Point defects in crystals that contain oxygen: distance to the site's neighbours, change in volume per atom and maximum gap near the Fermi level

The table below lists the distance to the site's neighbours, change in volume per atom and maximum gap near the Fermi level of 18 point defects in crystals that contain oxygen, all calculated with PBE in Quantum ESPRESSO.

```json
[
  {"crystal": "MgZn2CdO4", "crystal structure": "Pm", "defect": "6.25% F", "mean distance to neighbours (Å)": 2.24, "change in volume (%)": 1.60, "max. gap near the Fermi level (eV)": 0.61},
  {"crystal": "AlInCdO4", "crystal structure": "R3m", "defect": "Sn-doped, cell of 28 atoms", "mean distance to neighbours (Å)": 2.06, "change in volume (%)": 4.09, "max. gap near the Fermi level (eV)": 0.66},
  {"crystal": "AlInO3", "crystal structure": "Imma", "defect": "16.7% N", "mean distance to neighbours (Å)": 2.06, "change in volume (%)": 2.86, "max. gap near the Fermi level (eV)": 0.74},
  {"crystal": "ZnO", "crystal structure": "wurtzite", "defect": "S-doped, cell of 36 atoms", "mean distance to neighbours (Å)": 2.26, "change in volume (%)": 2.78, "max. gap near the Fermi level (eV)": 0.74},
  {"crystal": "ZrTiO4", "crystal structure": "I-4m2", "defect": "20% Pd", "mean distance to neighbours (Å)": 2.05, "change in volume (%)": 0.85, "max. gap near the Fermi level (eV)": 1.26},
  {"crystal": "TaNbO5", "crystal structure": "Pm", "defect": "Mo-doped, cell of 28 atoms", "mean distance to neighbours (Å)": 1.97, "change in volume (%)": -0.39, "max. gap near the Fermi level (eV)": 1.40},
  {"crystal": "MgZnO2", "crystal structure": "R3m", "defect": "Cl-doped, +3% biaxial strain in the (0001) plane, cell of 28 atoms", "mean distance to neighbours (Å)": 2.44, "change in volume (%)": 2.97, "max. gap near the Fermi level (eV)": 1.45},
  {"crystal": "BaZrO3", "crystal structure": "cubic perovskite", "defect": "4.17% As", "mean distance to neighbours (Å)": 2.52, "change in volume (%)": 4.16, "max. gap near the Fermi level (eV)": 1.50},
  {"crystal": "HfTiO4", "crystal structure": "Cm", "defect": "4.17% N", "mean distance to neighbours (Å)": 2.12, "change in volume (%)": 0.72, "max. gap near the Fermi level (eV)": 1.75},
  {"crystal": "Si3GeO8", "crystal structure": "Cmmm", "defect": "Ag-doped, cell of 24 atoms", "mean distance to neighbours (Å)": 2.01, "change in volume (%)": 7.00, "max. gap near the Fermi level (eV)": 1.99},
  {"crystal": "BaTiO3", "crystal structure": "R3m", "defect": "La-doped, −1% biaxial strain in the (0001) plane, cell of 35 atoms", "mean distance to neighbours (Å)": 2.77, "change in volume (%)": -1.99, "max. gap near the Fermi level (eV)": 2.07},
  {"crystal": "Mg5ZnO6", "crystal structure": "P31m", "defect": "20% Ga", "mean distance to neighbours (Å)": 1.94, "change in volume (%)": 2.95, "max. gap near the Fermi level (eV)": 2.26},
  {"crystal": "PbTiO3", "crystal structure": "P4mm", "defect": "10% Al", "mean distance to neighbours (Å)": 1.81, "change in volume (%)": 0.40, "max. gap near the Fermi level (eV)": 2.28},
  {"crystal": "BaO2", "crystal structure": "I4/mmm", "defect": "6.25% Cl", "mean distance to neighbours (Å)": 3.08, "change in volume (%)": 18.67, "max. gap near the Fermi level (eV)": 2.73},
  {"crystal": "SiO2", "crystal structure": "P4_12_12", "defect": "12.5% Sb", "mean distance to neighbours (Å)": 2.00, "change in volume (%)": 5.83, "max. gap near the Fermi level (eV)": 3.26},
  {"crystal": "NaAlO2", "crystal structure": "R-3m", "defect": "Cd-doped, +1.2% biaxial strain in the (0001) plane, cell of 28 atoms", "mean distance to neighbours (Å)": 2.19, "change in volume (%)": 1.33, "max. gap near the Fermi level (eV)": 3.58},
  {"crystal": "SrZrO3", "crystal structure": "Pnma", "defect": "25% Na", "mean distance to neighbours (Å)": 2.82, "change in volume (%)": -0.30, "max. gap near the Fermi level (eV)": 3.75},
  {"crystal": "LuY2ScO6", "crystal structure": "P3m1", "defect": "Cl-doped, cell of 30 atoms", "mean distance to neighbours (Å)": 2.82, "change in volume (%)": 11.98, "max. gap near the Fermi level (eV)": 3.83}
]
```

In this table I can't see any clear relation between maximum gap near the Fermi level and distance to the site's neighbours. The maximum gap near the Fermi level ranges from 0.61 eV for MgZn2CdO4 with 6.25% F up to 3.83 eV for Cl-doped LuY2ScO6.